**Calculated formation energy, mean nearest-neighbour distance and band gap of crystals that contain lead**

Each row gives formation energy, mean nearest-neighbour distance and band gap for one of 14 crystals that contain lead. The values come from PW91 calculations in SIESTA 5.4.2.

| crystal | formation energy (eV/atom) | mean nearest-neighbour distance (Å) | band gap (eV) |
|---|---|---|---|
| SrSi2Pb2 (P-3m1) | -0.03 | 2.976 | 0.000 |
| La2AgAu4Pb (R-3m) | -0.56 | 3.024 | 0.000 |
| Ni3PtPb4 (R3m) | 0.28 | 2.737 | 0.000 |
| Mg5Pb (R32) | -0.03 | 3.215 | 0.000 |
| Si2Sn2Pb (R3m) | 0.24 | 2.668 | 0.000 |
| SiSn2Pb5 (R3m) | 0.26 | 2.878 | 0.000 |
| Pb8Se5S3 (C2/m) | -0.64 | 3.057 | 0.553 |
| MgPb2TeSe2 (Imm2) | -0.73 | 2.941 | 0.903 |
| Ba2TiPbO6 (Fm-3m) | -2.49 | 2.202 | 0.947 |
| ZrAl2PbO6 (P4/mmm) | -2.71 | 2.007 | 1.862 |
| SrTi2PbO6 (Fm-3m) | -2.97 | 2.138 | 1.869 |
| ZrTiPb2O6 (P4mm) | -2.49 | 2.065 | 2.503 |
| SrZr2PbO6 (P4/mmm) | -3.00 | 2.257 | 2.980 |
| Ba3PbS2O10 (Cm) | -2.10 | 1.840 | 3.180 |

Mean band gap: 2.224 eV for the 6 crystals that contain oxygen, 0.182 eV for the rest. Where the formation energy is higher, the band gap is mostly smaller. An exception: Ba3PbS2O10 has a higher formation energy than ZrAl2PbO6 (-2.10 eV/atom against -2.71 eV/atom), yet its band gap of 3.180 eV is larger than the 1.862 eV of ZrAl2PbO6. PW91 usually gives band gaps smaller than measured values.